# Elastic constant C12 and density of crystals that contain calcium from calculation

The table lists the elastic constant C12 and density of 17 crystals that contain calcium, calculated with PBEsol in the unnamed plane-wave code.

```
crystal                    C12 (GPa)  density (g/cm³)
Ca2ZrTiO6 (P4/mmm)               147            4.173
BaCaAlRuO6 (F-43m)               118            5.816
CaIn2O4 (spinel)                 117            5.571
CaCo2O6 (P-31m)                  116            4.217
CaTiO3 (cubic perovskite)        102            3.983
Ca3TaO4 (Pm-3m)                   70            6.179
Ca3MgO4 (P4/mmm)                  66            3.419
BaCa2F6 (P-3m1)                   58            4.010
SrCa2F6 (P-3m1)                   56            3.674
CaGaAsO (P6_3mc)                  52            4.482
CaCoNiGe2 (I-4m2)                 47            6.342
Ca3Ag3SbP2 (P-62m)                45            5.579
Ba2Ca3As2O2 (I4/mmm)              44            4.426
SrCa2As2 (P-3m1)                  33            3.559
Ca6SnBiN2 (Fm-3m)                 31            4.367
Ca6SiBiN2 (Fm-3m)                 30            3.816
Ca3La3CdPb (R-3m)                 23            5.686
```

In this table, the elastic constant C12 and the density vary largely independently of each other. BaCaAlRuO6 and CaCo2O6 have nearly the same elastic constant C12 (118 GPa and 116 GPa) but clearly different values of the density (5.816 g/cm³ and 4.217 g/cm³). Such calculations leave open whether each crystal can be prepared. Some of them exist only on paper.